Calculations with EAM in LAMMPS 22 Jul 2025 give the minimum optical phonon frequency, volume per atom and Young's modulus of the 9 crystals of space group Pmmm collected in the table.

```
crystal    min. optical phonon at Γ (cm⁻¹)  volume per atom (Å³)  Young's modulus (GPa)
Fe2Co3Ni3                              147                11.176                    161
Fe3Co3Ni2                              145                11.267                    139
Al8CoNi7                               111                11.429                    189
FeCoNi2                                105                11.115                    171
FeCoPd2                                 93                13.245                    160
Co2CuPt                                 87                11.920                    145
Fe2Ni3Au3                               75                13.402                     85
FeCo2Pt                                 75                11.811                    131
FeCoPt2                                 70                12.846                    169
```

On the whole, the volume per atom is smaller where the minimum optical phonon frequency is higher, though the tendency is not without exceptions. Compare FeCoPd2 with FeCo2Pt. The minimum optical phonon frequency of FeCoPd2 is 93 cm⁻¹, that of FeCo2Pt 75 cm⁻¹, and yet the volume per atom of FeCoPd2 (13.245 Å³) is larger than that of FeCo2Pt (11.811 Å³). In the series FeCoNi2 11.115 Å³, FeCoPd2 13.245 Å³, FeCoPt2 12.846 Å³, only one element changes, moving down its group, but the volume per atom neither rises nor falls all the way.